## Results for crystals of space group P-3m1: transverse speed of sound, shear modulus and mean nearest-neighbour distance

This table contains transverse speed of sound, shear modulus and mean nearest-neighbour distance of 17 crystals of space group P-3m1. The values come from MACE-MPA-0 calculations run in MACE.

| crystal | transverse speed of sound (km/s) | shear modulus (GPa) | mean nearest-neighbour distance (Å) |
|---|---|---|---|
| Pb6Te5Se | 1.624 | 20.7 | 3.24 |
| In3Te2S | 1.610 | 16.0 | 2.99 |
| In3Ag2 | 0.842 | 5.5 | 2.89 |
| HfMoP2 | 3.495 | 108.9 | 2.50 |
| Fe3Co2Pt | 2.479 | 64.8 | 2.49 |
| Ir2RuSi6 | 1.322 | 13.6 | 2.46 |
| Sr3Ta2NbO9 | 3.234 | 74.1 | 2.19 |
| LuScO3 | 2.280 | 38.7 | 2.17 |
| TiTaC | 2.681 | 71.4 | 2.15 |
| ScIn3O6 | 2.911 | 49.9 | 2.15 |
| MgNiO2 | 4.627 | 105.6 | 2.12 |
| Ti3CN2 | 6.106 | 194.2 | 2.12 |
| ScGa3O6 | 3.780 | 75.5 | 1.98 |
| Al3Ga4InO12 | 3.792 | 75.4 | 1.97 |
| LaLuAl2O6 | 3.123 | 60.2 | 1.95 |
| LuInCu2O4 | 2.279 | 35.4 | 1.95 |
| ScAl3O6 | 5.237 | 101.4 | 1.91 |

Crystals with a higher transverse speed of sound tend to have a higher shear modulus as well. Compared with Fe3Co2Pt, ScIn3O6 has a higher transverse speed of sound (2.911 km/s against 2.479 km/s) but a lower shear modulus (49.9 GPa against 64.8 GPa), contrary to the tendency. Along the series ScAl3O6 101.4 GPa, ScGa3O6 75.5 GPa, ScIn3O6 49.9 GPa, where one element moves down its group, the shear modulus falls at each step. Mean shear modulus: 36.4 GPa for the 5 crystals that contain indium, 77.4 GPa for the remaining ones. The shear modulus ranges from 5.5 GPa for In3Ag2 to 194.2 GPa for Ti3CN2.